The table below lists 7 single layers with their density of states near the Fermi level and work function, all calculated with LDA in GPAW. Before these calculations, all structures were relaxed with r2SCAN+D3(BJ).

```
crystal     DOS within 0.2 eV of the Fermi level (states/eV per atom)  work function (eV)
Ga2GePbTe2                                                       0.04               4.390
LiC12                                                            0.17               3.628
WMoTe4                                                           0.18               4.752
YCI                                                              0.30               4.663
W2N3                                                             0.43               7.365
NbWS4                                                            0.46               6.169
PtTe                                                             0.56               4.779
```

The largest work function in the table belongs to W2N3 (7.365 eV), and the smallest to LiC12 (3.628 eV). Crystals with a higher density of states near the Fermi level tend to have a larger work function as well, though not in every case. One exception is PtTe compared with W2N3: PtTe has the higher density of states near the Fermi level of the two (0.56 states/eV per atom against 0.43 states/eV per atom), yet its work function is smaller (4.779 eV against 7.365 eV). The 3 crystals that contain tungsten have a mean work function of 6.095 eV, compared with 4.365 eV for the others.